Listed below are 10 films that contain magnesium and their surface energy, band gap, mean nearest-neighbour distance and work function, each computed in VASP 6.6.1 with r2SCAN.

<table>
<tr><th>crystal</th><th>crystal structure</th><th>film</th><th>surface energy (J/m²)</th><th>band gap (eV)</th><th>mean nearest-neighbour distance (Å)</th><th>work function (eV)</th></tr>
<tr><td>MgZnO2(010)</td><td>Cmmm</td><td>11.7 Å</td><td>3.528</td><td>0.0</td><td>1.91</td><td>5.2</td></tr>
<tr><td>MgZn2CdO4(010)</td><td>Amm2</td><td>7.9 Å</td><td>2.628</td><td>0.0</td><td>1.91</td><td>5.6</td></tr>
<tr><td>MgSc2Ga2(100)</td><td>P4/mbm</td><td>7.2 Å</td><td>1.563</td><td>0.0</td><td>2.77</td><td>3.7</td></tr>
<tr><td>MgZr(11-20)</td><td>R-3m</td><td>10.6 Å</td><td>1.429</td><td>0.0</td><td>2.98</td><td>3.4</td></tr>
<tr><td>Mg2Cu3Si(10-10)</td><td>P6_3/mmc</td><td>4.3 Å</td><td>1.332</td><td>0.0</td><td>2.52</td><td>3.9</td></tr>
<tr><td>Mg2Cu(010)</td><td>Fddd</td><td>6.7 Å</td><td>1.115</td><td>0.0</td><td>2.59</td><td>3.8</td></tr>
<tr><td>MgAl2AgAu2(11-20)</td><td>P-3m1</td><td>9.0 Å</td><td>0.993</td><td>0.0</td><td>2.69</td><td>4.6</td></tr>
<tr><td>Mg2Pb(10-10)</td><td>CdI2 type</td><td>14.7 Å</td><td>0.535</td><td>0.0</td><td>3.09</td><td>3.7</td></tr>
<tr><td>MgZn2(001)</td><td>C2/c</td><td>12.1 Å</td><td>0.523</td><td>0.0</td><td>2.73</td><td>3.8</td></tr>
<tr><td>BaMg2(10-10)</td><td>P6_3/mmc</td><td>11.3 Å</td><td>0.477</td><td>0.0</td><td>3.31</td><td>2.3</td></tr>
</table>

Of the crystals listed, MgZnO2(010) has the highest surface energy, 3.528 J/m², and BaMg2(10-10) has the lowest surface energy, 0.477 J/m². In general, the mean nearest-neighbour distance is smaller where the surface energy is higher. This does not hold for MgSc2Ga2(100) compared with Mg2Cu(010). With a higher surface energy, 1.563 J/m² versus 1.115 J/m², MgSc2Ga2(100) nonetheless has a larger mean nearest-neighbour distance, 2.77 Å versus 2.59 Å. For MgZr(11-20) and MgAl2AgAu2(11-20), the tendency is not followed either. MgZr(11-20) is found to have the higher surface energy of the two (1.429 J/m² and 0.993 J/m², respectively), whereas the mean nearest-neighbour distance calculated for MgZr(11-20) (2.98 Å) is larger than that calculated for MgAl2AgAu2(11-20) (2.69 Å). The 3 crystals that contain zinc have a mean surface energy of 2.226 J/m², against 1.063 J/m² for the rest.